### Calculated quasiparticle mass enhancement, maximum instantaneous d-shell moment and Sommerfeld coefficient of crystals that contain titanium

Calculated values of quasiparticle mass enhancement, maximum instantaneous d-shell moment and Sommerfeld coefficient for 12 crystals that contain titanium follow. Method: PBEsol+DMFT. Program: w2dynamics 1.1.5 on the bands of Quantum ESPRESSO 7.5. Before these calculations, each structure was relaxed with PBEsol. DMFT describes the paramagnet at 600 K.

| crystal | structure | mass enhancement | max. instantaneous moment of a d shell (μB) | Sommerfeld coefficient γ (mJ/(K²·mol of atoms)) |
|---|---|---|---|---|
| TiTaWC3 | Imm2 | 1.0 | 1.51 | 0.807 |
| ZrTi | P-3m1 | 1.1 | 1.66 | 2.530 |
| ZrTiNbN3 | Imm2 | 1.1 | 1.60 | 0.977 |
| ZrHfTiN3 | Imm2 | 1.1 | 1.45 | 1.008 |
| HfTi3CN3 | Pm-3m | 1.1 | 1.45 | 0.936 |
| HfTiRu3 | P4mm | 1.2 | 1.60 | 3.058 |
| HfTiCu3 | P4mm | 1.2 | 1.69 | 1.834 |
| TiCu | Pmma | 1.3 | 1.70 | 4.107 |
| TiSe | NiAs type | 1.3 | 1.65 | 1.864 |
| Ti3In | Pm-3n | 1.3 | 1.68 | 3.920 |
| Ti4Al3CoCu8 | P4/mmm | 1.6 | 1.69 | 3.731 |
| TiCo | CsCl type | 1.6 | 1.62 | 4.827 |

Averaged over the 3 crystals that contain nitrogen, the maximum instantaneous d-shell moment is 1.50 μB. Over the others it is 1.64 μB. Crystals with a larger Sommerfeld coefficient mostly have a larger maximum instantaneous d-shell moment. The tendency fails for TiCo compared with HfTiCu3: Sommerfeld coefficient 4.827 mJ/(K²·mol of atoms) against 1.834 mJ/(K²·mol of atoms), yet maximum instantaneous d-shell moment 1.62 μB against 1.69 μB, so its maximum instantaneous d-shell moment is smaller despite its larger Sommerfeld coefficient.